### Band gap and volume per atom for a set of crystals that contain lutetium

Here we collect calculated band gap and volume per atom for 10 crystals that contain lutetium. The calculations used r2SCAN and were run in the unnamed code.

| crystal | structure | band gap (eV) | volume per atom (Å³) |
|---|---|---|---|
| LaLuO3 | P-6m2 | 2.245 | 19.982 |
| LuGaIn2O6 | R3 | 2.736 | 12.086 |
| LuScTa2O8 | I-4m2 | 4.494 | 13.548 |
| LuRuB4 | Pbam | 0.000 | 9.792 |
| LuScAl2O6 | P-3m1 | 4.640 | 10.810 |
| LuAlO3 | R3c | 6.070 | 10.005 |
| Lu2Fe3Si5 | Ibam | 0.000 | 14.063 |
| LuB2C2 | P4/mbm | 0.000 | 9.688 |
| LuScAlGaO6 | R3 | 5.353 | 10.450 |
| K2LuAgCl6 | Fm-3m | 4.104 | 28.885 |

We see no clear trend connecting the band gap to the volume per atom here. Keep in mind that these calculations say nothing about whether each crystal can be made. Some of them are known only from calculations.